The table holds 9 crystals of two elements. It lists their band gaps. PySCF was used to compute these with PBE0. The crystal structures were relaxed beforehand with r2SCAN. The mean atomic mass does not come from the calculations. The formula fixes it.

\begin{tabular}{lrr}
\hline
crystal & band gap (eV) & mean atomic mass (u) \\
\hline
BN (wurtzite) & 7.4 & 12.4 \\
ScN (rock salt) & 1.6 & 29.5 \\
Li3Sb (Fm-3m) & 1.8 & 35.6 \\
AgCl (rock salt) & 2.5 & 71.7 \\
ZnSe (zinc blende) & 2.8 & 72.2 \\
CdS (zinc blende) & 2.6 & 72.2 \\
BaP (P-6m2) & 2.0 & 84.2 \\
AgBr (rock salt) & 2.2 & 93.9 \\
AgI (rock salt) & 2.0 & 117.4 \\
\hline
\end{tabular}

BN has the largest band gap in the table, at 7.4 eV. ScN has the smallest, at 1.6 eV. Knowing the band gap does not help to predict the mean atomic mass for these crystals.